**The Young's modulus, elastic constant C12 and elastic constant C11 of crystals that contain niobium**

Using MACE-MPA-0 in MACE, the Young's modulus, elastic constant C12 and elastic constant C11 were calculated for 10 crystals that contain niobium, and these values make up the table below.

```
crystal           structure  Young's modulus (GPa)  C12 (GPa)  C11 (GPa)
K2TaNbO6              Fm-3m                 265.12      71.83      356.8
Na2TaNbO6              P4/m                 240.58      68.98      213.2
ZrHfNb2N4              P3m1                 443.51     177.07      559.8
TiNbRu4               F-43m                 130.07     211.16      268.2
Nb3In                 Pm-3n                 139.62      81.67      180.9
Ti3Nb2N5             I4/mmm                 328.91     274.97      447.6
HfTiNbN3               I4mm                 289.77     255.01      461.0
RbNbO3     cubic perovskite                 261.54      79.53      325.4
NbGeC2                 P3m1                 130.13     123.17      269.2
Hf5NbN6               P-3m1                 323.81     190.82      436.6
```

There is a tendency in the table for a higher elastic constant C11 to go together with a higher Young's modulus, even if not every crystal fits it. Not all crystals fit this pattern, as the case of TiNbRu4 and Nb3In shows: the elastic constant C11 of TiNbRu4 is higher (268.2 GPa against 180.9 GPa), while its Young's modulus is lower (130.07 GPa against 139.62 GPa). A mean Young's modulus of 346.50 GPa is found for the 4 crystals that contain nitrogen, against 194.51 GPa for all the others. At 443.51 GPa, the Young's modulus of ZrHfNb2N4 is the highest in the table, whereas TiNbRu4 has the lowest Young's modulus, with 130.07 GPa.